Crystals that contain niobium: calculated densities of states near the Fermi level

Listed are 16 crystals that contain niobium with their densities of states near the Fermi level, as calculated by HSE06 in the unnamed plane-wave code. The crystal structures had been relaxed beforehand with r2SCAN. Unlike the other values, the mean atomic mass was not calculated but taken from the formula.

| crystal | DOS within 0.2 eV of the Fermi level (states/eV per atom) | mean atomic mass (u) |
|---|---|---|
| NbPt8 (I4/mmm) | 0.67 | 183.7 |
| Ta2NbW5 (I4/mmm) | 0.39 | 171.8 |
| Ta6Nb (R-3) | 1.17 | 168.4 |
| NbPtRu2 (P4/mmm) | 0.47 | 122.5 |
| TiTaNbRu3 (P4mm) | 0.60 | 104.2 |
| Ta4NbC4 (I4/m) | 0.28 | 96.1 |
| Nb4Cu3 (P6/mmm) | 0.70 | 80.3 |
| HfNbN2 (Pmm2) | 0.43 | 74.9 |
| TiTaNb2C2 (P3m1) | 0.48 | 73.1 |
| NbNi3 (P6_3/mmc) | 0.37 | 67.2 |
| Nb2N (P-31m) | 0.30 | 66.6 |
| TaNbVN3 (P-6) | 0.14 | 61.1 |
| Nb3CN2 (Amm2) | 0.17 | 53.1 |
| Nb2CN (Pmmn) | 0.35 | 53.0 |
| BaSrZrNbO6 (F-43m) | 0.19 | 50.5 |
| ZrTi2NbN4 (P4/mmm) | 0.34 | 42.0 |

Values of the density of states near the Fermi level range from 0.14 states/eV per atom for TaNbVN3 to 1.17 states/eV per atom for Ta6Nb. Crystals with a higher density of states near the Fermi level tend to have a higher mean atomic mass as well, though not without exceptions. One departure from this is found for Nb4Cu3 compared with Ta2NbW5. The density of states near the Fermi level is higher for Nb4Cu3 (0.70 states/eV per atom against 0.39 states/eV per atom), but the mean atomic mass is lower (80.3 u against 171.8 u). Likewise, the tendency is not followed by NbNi3 and Ta4NbC4. A higher density of states near the Fermi level is found for NbNi3 than for Ta4NbC4 (0.37 states/eV per atom and 0.28 states/eV per atom, respectively), while the mean atomic mass of NbNi3, at 67.2 u, is lower than that of Ta4NbC4, at 96.1 u. If the table is divided, the 6 crystals that contain nitrogen give a mean density of states near the Fermi level of 0.29 states/eV per atom, and the others give 0.53 states/eV per atom.

Some of the crystals considered exist only on paper. Calculations of this kind do not settle whether all of them can be made.